# Calculated distance to the site's neighbours and change in volume per atom of point defects in crystals that contain silicon

The following table gives calculated values for 19 point defects in crystals that contain silicon. The distance to the site's neighbours and change in volume per atom were computed with PET-MAD-S 1.6, and all runs were performed with UPET.

```
crystal   crystal structure                      defect  mean distance to neighbours (Å)  change in volume (%)
SiC                     R3m                    12.5% Al                           1.9861                   2.1
Si6GeC                   Pm  Sb-doped, cell of 32 atoms                           2.2272                   1.5
Si4Ge3C               P-43m   P-doped, cell of 32 atoms                           2.2690                   1.3
Si4GeC3                Amm2  In-doped, cell of 32 atoms                           2.2767                   2.7
Si2GeC                 P3m1  As-doped, cell of 32 atoms                           2.3662                   5.3
SiGe5                 I-4m2  Al-doped, cell of 30 atoms                           2.4559                   0.7
Si4Ge                  R-3m                    4.17% As                           2.4630                   0.5
Ir3Si                I4/mcm                      25% Ge                           2.5496                   0.9
Si                     Cmcm  Sb-doped, cell of 36 atoms                           2.5816                   1.3
Si3Ge5                  R3m  Sb-doped, cell of 32 atoms                           2.6168                   2.3
SiSn                   P3m1                    5.56% Mg                           2.6808                   1.3
NbSi2                P6_222                    11.1% Ta                           2.6943                  −0.2
PdRuSi4                R-3m  Ge-doped, cell of 24 atoms                           2.7001                   0.8
Ta5Si3               I4/mcm                    8.33% Sb                           2.7011                   2.0
ZrTiSi4                F222                      25% Hf                           2.7449                  −0.4
MoSiGe                 I4mm  Bi-doped, cell of 27 atoms                           2.7768                   4.1
WSiGe                    Cm                    16.7% Bi                           2.8072                   4.8
Ti3TaSi4               Pmmm                    12.5% As                           2.8091                   1.9
Nb3Si                 Pm-3n  Ga-doped, cell of 32 atoms                           2.8873                   0.5
```

The data do not show any evident connection between the change in volume per atom and the distance to the site's neighbours. The 9 crystals that contain germanium have a mean change in volume per atom of 2.6 %, compared with 1.0 % for the others.